Summary of band gap and effective hole mass for crystals that contain gallium

The table below gives the calculated band gap and effective hole mass of 8 crystals that contain gallium, obtained with PBE+D3(BJ) in SIESTA 5.4.2. The geometries used here come from an earlier relaxation with PBE. Unlike the other columns, the mean atomic mass comes straight from the formula rather than from the calculations.

```
crystal             band gap (eV)  mean atomic mass (u)  hole mass (mₑ)
Al3Ga3AsP5 (P1)               1.5                  43.3            0.26
AlGa2As2P (P3m1)              0.9                  57.9            0.16
Al2Ga3As4P (R3m)              0.8                  59.4            0.15
AlGa2InO6 (Cm)                2.0                  37.7            3.06
GaBP2 (I2_12_12_1)            0.9                  35.6            0.33
Ga7As6P (R3m)                 0.4                  69.2            0.07
Al2GaInO6 (Cm)                2.6                  33.5            3.66
AlGa2B2P5 (R3m)               0.7                  34.3            0.31
```

- At the top end, Al2GaInO6 reaches an effective hole mass of 3.66 mₑ, and at the bottom end Ga7As6P has 0.07 mₑ.
- On the whole, the effective hole mass is smaller where the mean atomic mass is higher.
- Compare AlGa2InO6 and AlGa2B2P5: 37.7 u against 34.3 u for the mean atomic mass, but 3.06 mₑ against 0.31 mₑ for the effective hole mass, so the effective hole mass of AlGa2InO6 is larger despite its higher mean atomic mass.
- The mean effective hole mass is 0.16 mₑ for the 4 crystals that contain arsenic and 1.84 mₑ for the others.